### Maximum atomic spin moments of crystals of space group Pmn2_1

For 12 crystals of space group Pmn2_1, the table gives the maximum atomic spin moments as calculated with PBE using CP2K. Structural relaxation preceded these calculations and used PBEsol. No calculation is needed for the mean atomic mass, which the formula fixes.

| crystal | max. spin moment of an atom (μB) | mean atomic mass (u) |
|---|---|---|
| TiMnO4 | 2.928 | 28 |
| HfNb2MnP2 | 2.329 | 80 |
| TiCrO4 | 2.235 | 27 |
| TiNb2MnP2 | 2.173 | 58 |
| MnCoB2 | 2.131 | 34 |
| LaYV2O6 | 2.035 | 43 |
| FeCoB2 | 1.601 | 34 |
| HfVO4 | 1.126 | 49 |
| VWO5 | 0.845 | 45 |
| CoRuSiGe | 0.578 | 65 |
| TiTaO4 | 0.434 | 49 |
| TiRuO4 | 0.089 | 35 |

No clear link between the maximum atomic spin moment and the mean atomic mass appears in these data. The maximum atomic spin moment ranges from 0.089 μB for TiRuO4 to 2.928 μB for TiMnO4. The maximum atomic spin moment hardly separates TiNb2MnP2 from MnCoB2 (2.173 μB against 2.131 μB), while the mean atomic mass does (58 u against 34 u).